Computed volume per atom and density of states near the Fermi level of selected crystals that contain rhodium

Calculations with PBE in GPAW supplied the volume per atom and density of states near the Fermi level shown below for 17 crystals that contain rhodium.

```
crystal            volume per atom (Å³)  DOS within 0.2 eV of the Fermi level (states/eV per atom)
CuRh3 (P-6m2)                    13.817                                                        1.6
YRh (CsCl type)                  20.272                                                        0.6
LiAl2Rh (Heusler)                13.840                                                        0.4
AlRh (NiAs type)                 14.353                                                        0.7
YRh2Ge2 (I4/mmm)                 17.815                                                        0.5
Co2RhRu (P4/mmm)                 12.405                                                        1.3
BaAgRhAs2 (I-4m2)                22.952                                                        0.7
MgRhAs2 (R3m)                    23.911                                                        0.6
Al3Cu3Rh2 (P-6m2)                14.694                                                        0.4
Pt2RhTe6 (C2/m)                  25.362                                                        0.2
ZnRh2Ge3 (Fmm2)                  16.059                                                        0.5
CuRh (Pmma)                      13.388                                                        1.2
Al5Cu2Ag2Rh (Cm)                 15.838                                                        0.3
Li2GaRh (F-43m)                  13.601                                                        0.3
SrRh2P2 (I4/mmm)                 18.845                                                        0.7
HfRhGe (P-62m)                   16.683                                                        0.7
Al2RhRu (Heusler)                13.564                                                        0.3
```

In this table the largest volume per atom belongs to Pt2RhTe6 (25.362 Å³) and the smallest to Co2RhRu (12.405 Å³). Within this set, knowing the volume per atom of a crystal says little about its density of states near the Fermi level. Close agreement in volume per atom between CuRh and Li2GaRh (13.388 Å³ against 13.601 Å³) is not matched in density of states near the Fermi level, where the values are 1.2 states/eV per atom and 0.3 states/eV per atom.